**Band gap and effective hole mass of crystals that contain gallium**

This section reports the band gap and effective hole mass of 11 crystals that contain gallium. The values were computed at the PBE level using GPAW with local orbitals. Structural relaxation preceded these calculations and was done with PBEsol.

| crystal | structure | band gap (eV) | hole mass (mₑ) |
|---|---|---|---|
| Al2Ga2AsP3 | Pm | 1.302 | 0.302 |
| GaBP2 | P-4m2 | 0.474 | 0.245 |
| Ga2In2SbP3 | Fmm2 | 0.411 | 0.106 |
| Al3Ga4InAs8 | R3m | 0.623 | 0.123 |
| Ga2In2AsP3 | Pm | 0.322 | 0.122 |
| AlGaIn2S6 | R3 | 0.926 | 0.643 |
| Ga4SeS3 | Pm | 1.770 | 0.557 |
| Al4GaP5 | I-4 | 1.629 | 0.323 |
| AlGa3O6 | Cm | 2.626 | 3.241 |
| GaCuSeS | Cc | 0.523 | 0.246 |
| ZnGa2Se4 | I-4 | 1.585 | 0.284 |

The band gap ranges from 0.322 eV for Ga2In2AsP3 to 2.626 eV for AlGa3O6. The band gap and the effective hole mass tend to increase together.

The tendency does not hold for Al4GaP5 and AlGaIn2S6. Of the two, Al4GaP5 has the larger band gap, at 1.629 eV compared with 0.926 eV. Its effective hole mass, however, is smaller: 0.323 mₑ compared with 0.643 mₑ. Among the 4 entries that contain indium, the mean band gap is 0.571 eV. Among the other entries, it is 1.416 eV.